**Density of states near the Fermi level and work function for a set of films that contain vanadium**

For 8 films that contain vanadium I computed the density of states near the Fermi level and work function with r2SCAN in VASP, and the results are collected in the table below. The crystal structures were relaxed beforehand with PBEsol.

```
crystal        crystal structure    film  DOS within 0.2 eV of the Fermi level (states/eV per atom)  work function (eV)
VNi3(100)                 I4/mmm   8.7 Å                                                       1.05                 4.8
Nb3VN4(11-20)              P-6m2   4.4 Å                                                       0.66                 4.0
VWSi4(010)                  Cmmm   7.8 Å                                                       0.60                 4.4
TaVN2(100)                  Imm2   7.1 Å                                                       0.59                 4.4
Zr2VCN2(010)                Imm2   4.5 Å                                                       0.55                 2.5
Ta2VC3(001)                 Immm   9.2 Å                                                       0.49                 3.8
Ta2VN3(10-11)              P-62m   7.2 Å                                                       0.42                 3.8
Ti2VC3(001)                 Immm  18.0 Å                                                       0.31                 3.5
```

Crystals with a higher density of states near the Fermi level tend to have a larger work function as well, though the trend is not strict. The trend breaks for Zr2VCN2(010) relative to Ta2VN3(10-11), where a higher density of states near the Fermi level (0.55 states/eV per atom rather than 0.42 states/eV per atom) comes with a work function that is smaller, namely 2.5 eV rather than 3.8 eV. The work function is largest for VNi3(100), at 4.8 eV, and smallest for Zr2VCN2(010), at 2.5 eV. Taking only the 3 crystals that contain carbon, the average work function is 3.3 eV, compared with 4.3 eV for those that do not.